# Computed net spin moment per atom and density of states near the Fermi level for a set of films with (0001) faces

Here the calculated net spin moment per atom and density of states near the Fermi level are shown for 13 films with (0001) faces. The values come from LDA calculations carried out in FLEUR MaX-R8.1. Before these calculations, the structures had been relaxed with a different method, PBEsol.

| crystal | crystal structure | film | net moment per atom (μB) | DOS within 0.2 eV of the Fermi level (states/eV per atom) |
|---|---|---|---|---|
| CoRh2Si2(0001) | – | 10 Å, Co at the surface | 0.00 | 0.766 |
| Ni3Cu2(0001) | – | 10 Å, Cu at the surface | 0.29 | 1.331 |
| Tb(0001) | hcp | 5.6 Å | 6.10 | 9.776 |
| CoNi3(0001) | P6_3/mmc | 6.0 Å | 0.94 | 1.568 |
| La3Ce2(0001) | – | 15 Å, Ce at the surface | 0.34 | 4.006 |
| CoNiPt(0001) | – | 12 Å, Pt at the surface | 0.86 | 1.164 |
| Ni(0001) | – | 10 Å, Ni at the surface | 0.62 | 2.020 |
| CoNiCu(0001) | – | 12 Å, Cu at the surface | 0.72 | 1.059 |
| Co(0001) | P6_3/mmc | 4.0 Å | 1.64 | 0.806 |
| Pr2O3(0001) | P-3m1 | 5.9 Å | 0.80 | 4.197 |
| LiFe6Ge4(0001) | R-3m | 19.1 Å | 0.85 | 0.783 |
| HfTi6Al(0001) | – | 9 Å, Al at the surface | 0.06 | 1.627 |
| Co2Ni3(0001) | – | 10 Å, Co at the surface | 1.04 | 1.406 |

The highest density of states near the Fermi level in the table belongs to Tb(0001) (9.776 states/eV per atom), and the lowest to CoRh2Si2(0001) (0.766 states/eV per atom). For these crystals, the density of states near the Fermi level does not follow the net spin moment per atom in any clear way. The 6 crystals that contain cobalt have a mean density of states near the Fermi level of 1.128 states/eV per atom, against 3.391 states/eV per atom for the rest.